## Calculated values of gap between filled and empty levels and defect formation energy for point defects in crystals that contain gallium

The table below lists the gap between filled and empty levels and defect formation energy of 10 point defects in crystals that contain gallium. All values were calculated with PBE in Quantum ESPRESSO.

```
crystal      crystal structure                                             defect  gap between filled and empty levels (eV)  defect formation energy (eV)
ScAlGaN3                  P3m1                Ga-on-Sc antisite, cell of 24 atoms                                       1.2                          3.73
TiTaGaO6                P4_2nm          O vacancy (site 2 of 3), cell of 35 atoms                                       1.0                          4.67
Al3Ga2InAs6                 Cm                   O interstitial, cell of 25 atoms                                       0.7                         -1.53
AlGa2As3                  P3m1  Al-on-Ga antisite (site 2 of 2), cell of 24 atoms                                       0.6                         -0.28
Y2AlGa2InN6                 P1          N vacancy (site 4 of 6), cell of 35 atoms                                       0.1                          2.78
Al2GaInN4                P-42m                       Ga vacancy, cell of 31 atoms                                       0.1                          6.60
GaInAsP                   P3m1                Ga-on-As antisite, cell of 36 atoms                                       0.0                          1.80
Al3GaO6                     R3         Al vacancy (site 2 of 3), cell of 39 atoms                                       0.0                         11.63
Ga2In3As4P                 R3m         As vacancy (site 2 of 4), cell of 29 atoms                                       0.0                          2.75
GaB5As6                     Cm          B vacancy (site 3 of 5), cell of 35 atoms                                       0.0                          0.83
```

In these data, the defect formation energy and the gap between filled and empty levels appear unrelated. The defects are taken as neutral. Any atom added or removed is exchanged with its pure element.